The table lists substitution energy, change in volume per atom and density of states near the Fermi level for 12 niobium-doped crystals. We compute all values with rVV10 in the unnamed code.

```json
[
  {"crystal": "Hf5Te3Se7", "crystal structure": "P3m1", "defect": "Nb-doped, cell of 45 atoms", "substitution energy (eV)": 1.612, "change in volume (%)": -1.0, "DOS within 0.4 eV of the Fermi level (states/eV per atom)": 0.29},
  {"crystal": "Hf3TaTeSe7", "crystal structure": "P3m1", "defect": "Nb-doped, cell of 48 atoms", "substitution energy (eV)": -0.210, "change in volume (%)": 0.0, "DOS within 0.4 eV of the Fermi level (states/eV per atom)": 0.29},
  {"crystal": "Hf3Te2S4", "crystal structure": "P3m1", "defect": "Nb-doped, cell of 36 atoms", "substitution energy (eV)": 2.247, "change in volume (%)": -1.1, "DOS within 0.4 eV of the Fermi level (states/eV per atom)": 0.32},
  {"crystal": "TaWO4", "crystal structure": "P-6m2", "defect": "Nb-doped, cell of 24 atoms", "substitution energy (eV)": 0.071, "change in volume (%)": 0.1, "DOS within 0.4 eV of the Fermi level (states/eV per atom)": 0.34},
  {"crystal": "HfTe2", "crystal structure": "CdI2 type", "defect": "Nb-doped, cell of 27 atoms", "substitution energy (eV)": 1.466, "change in volume (%)": -1.7, "DOS within 0.4 eV of the Fermi level (states/eV per atom)": 0.37},
  {"crystal": "TiS2", "crystal structure": "CdI2 type", "defect": "Nb-doped, cell of 27 atoms", "substitution energy (eV)": 0.895, "change in volume (%)": 0.6, "DOS within 0.4 eV of the Fermi level (states/eV per atom)": 0.37},
  {"crystal": "Zr2TiSe4S2", "crystal structure": "P3m1", "defect": "Nb-doped, cell of 36 atoms", "substitution energy (eV)": 1.621, "change in volume (%)": -1.3, "DOS within 0.4 eV of the Fermi level (states/eV per atom)": 0.37},
  {"crystal": "VPt3S8", "crystal structure": "P-3m1", "defect": "Nb-doped, cell of 36 atoms", "substitution energy (eV)": -0.824, "change in volume (%)": 1.5, "DOS within 0.4 eV of the Fermi level (states/eV per atom)": 0.41},
  {"crystal": "TiSe2", "crystal structure": "R-3m", "defect": "Nb-doped, cell of 36 atoms", "substitution energy (eV)": 0.952, "change in volume (%)": 0.0, "DOS within 0.4 eV of the Fermi level (states/eV per atom)": 0.42},
  {"crystal": "TaS2", "crystal structure": "R-3m", "defect": "Nb-doped, cell of 24 atoms", "substitution energy (eV)": -0.043, "change in volume (%)": 0.0, "DOS within 0.4 eV of the Fermi level (states/eV per atom)": 0.49},
  {"crystal": "Ta2W2TeS7", "crystal structure": "P3m1", "defect": "Nb-doped, cell of 48 atoms", "substitution energy (eV)": -0.866, "change in volume (%)": 0.5, "DOS within 0.4 eV of the Fermi level (states/eV per atom)": 0.50},
  {"crystal": "TaSe2", "crystal structure": "P-6m2", "defect": "Nb-doped, cell of 36 atoms", "substitution energy (eV)": -0.212, "change in volume (%)": 0.0, "DOS within 0.4 eV of the Fermi level (states/eV per atom)": 0.70}
]
```

Among these crystals, Nb-doped VPt3S8 shows the largest change in volume per atom (1.5 %), while Nb-doped HfTe2 shows the smallest (-1.7 %). The substitution energy and the change in volume per atom tend to move in opposite directions: a higher substitution energy usually comes with a smaller change in volume per atom.

Not every pair follows the pattern. For Nb-doped TiS2 and Nb-doped TaSe2, the substitution energies are 0.895 eV and -0.212 eV, so Nb-doped TiS2 has the higher substitution energy, yet the changes in volume per atom are 0.6 % and 0.0 %, and the change in volume per atom of Nb-doped TiS2 is the larger one. Likewise, the comparison of Nb-doped Hf3Te2S4 with Nb-doped HfTe2 runs against the tendency. Nb-doped Hf3Te2S4 has the higher substitution energy, 2.247 eV compared with 1.466 eV, but its change in volume per atom of -1.1 % is larger than the -1.7 % we compute for Nb-doped HfTe2.

All defects here are neutral. Their energies assume that atoms are exchanged with the pure elements.